# Change in volume per atom and distance to the site's neighbours across point defects in crystals that contain germanium

Below you'll find 10 point defects in crystals that contain germanium with their change in volume per atom and distance to the site's neighbours. These are calculated values. The method was SevenNet-l3i5, run in SevenNet.

```
crystal      crystal structure                      defect  change in volume (%)  mean distance to neighbours (Å)
Co8Si7Ge                    R3  Au-doped, cell of 32 atoms                  3.34                           2.6808
Ge5Sn                    I-4m2  Sb-doped, cell of 30 atoms                  0.32                           2.6742
SiGe2Sn                   P3m1                     16.7% P                 -1.36                           2.5269
ZnGeAs2                  I-42d  Al-doped, cell of 32 atoms                  0.33                           2.4912
Ge                    P6_3/mmc                    12.5% Ga                 -0.03                           2.4875
Si3Ge                     P3m1                    2.78% Ga                  0.54                           2.4348
Si4GeC5                    R3m  Bi-doped, cell of 40 atoms                  3.30                           2.1900
SiGe3                     P3m1   C-doped, cell of 32 atoms                 -2.25                           2.0965
Si2GeN4                    R3m   O-doped, cell of 28 atoms                  0.69                           2.0059
TiSiGe2N4O2                 P1                       25% C                  2.25                           1.8830
```

I see no clear relation between distance to the site's neighbours and change in volume per atom in this table. Similar distance to the site's neighbours doesn't mean similar change in volume per atom here. Au-doped Co8Si7Ge and Sb-doped Ge5Sn have 2.6808 Å and 2.6742 Å for the first, and 3.34 % and 0.32 % for the second.